# Films that contain aluminium: calculated electron affinity, ionisation energy and minimum direct gap

In a series of CP2K calculations with PBE, the electron affinity, ionisation energy and minimum direct gap were determined for 10 films that contain aluminium, and the table summarizes the outcome. The structures used here were not relaxed in the present calculations but had previously been relaxed with r2SCAN.

| crystal | crystal structure | film | electron affinity (eV) | ionisation energy (eV) | minimum direct gap (eV) |
|---|---|---|---|---|---|
| Al2O3(100) | C2/m | 5.8 Å | 2.67 | 7.123 | 4.5 |
| NbAlO4(010) | Pbcn | 5.6 Å | 3.56 | 7.445 | 4.0 |
| Al2Si2O7(001) | C2/c | 4.4 Å | 2.37 | 6.100 | 3.7 |
| AlP(10-10) | wurtzite | 6.7 Å | 4.04 | 6.020 | 2.4 |
| Al3AsPN(11-20) | P3m1 | 7.3 Å | 4.00 | 5.366 | 1.4 |
| Al3SbAs2(11-20) | P3m1 | 8.3 Å | 4.03 | 5.018 | 1.2 |
| AlIn2As3(100) | I-4m2 | 8.4 Å | 3.92 | 4.993 | 1.1 |
| ScAlIn2N4(010) | Cm | 5.1 Å | 3.86 | 4.800 | 1.0 |
| AlGa2As3(100) | Imm2 | 6.0 Å | 4.81 | 5.138 | 0.8 |
| AlGaIn3Sb5(11-20) | R3m | 6.8 Å | 4.42 | 4.642 | 0.5 |

The minimum direct gap of Al2O3(100), 4.5 eV, is the largest in the set, whereas that of AlGaIn3Sb5(11-20), 0.5 eV, is the smallest. The minimum direct gap and the ionisation energy broadly rise together: crystals whose minimum direct gap is larger usually also have a higher ionisation energy. An exception to the trend appears when AlIn2As3(100) is compared with AlGa2As3(100). The minimum direct gap of AlIn2As3(100), 1.1 eV, is larger than that of AlGa2As3(100), 0.8 eV, and still its ionisation energy is lower, 4.993 eV against 5.138 eV.